The table below gives the lattice parameter a and maximum zone-centre phonon frequency without LO shift of 7 crystals of space group P-43m, as calculated with PBE+D3 in CP2K.

```
crystal   a (Å)  max. phonon at Γ, no LO shift (cm⁻¹)
Cu4HN      4.02                                1344.7
Si3C5      4.19                                 897.9
SiSn3C4    4.90                                 671.7
GaIn3N4    4.92                                 585.8
Al3InP4    5.58                                 425.7
Al4SbAs3   5.83                                 385.5
GaIn3P4    5.82                                 328.2
```

Where the lattice parameter a is larger, the maximum zone-centre phonon frequency without LO shift is mostly lower. This does not hold for Al4SbAs3 and GaIn3P4. The lattice parameter a of Al4SbAs3 is larger (5.83 Å against 5.82 Å), but its maximum zone-centre phonon frequency without LO shift is higher, at 385.5 cm⁻¹ against 328.2 cm⁻¹.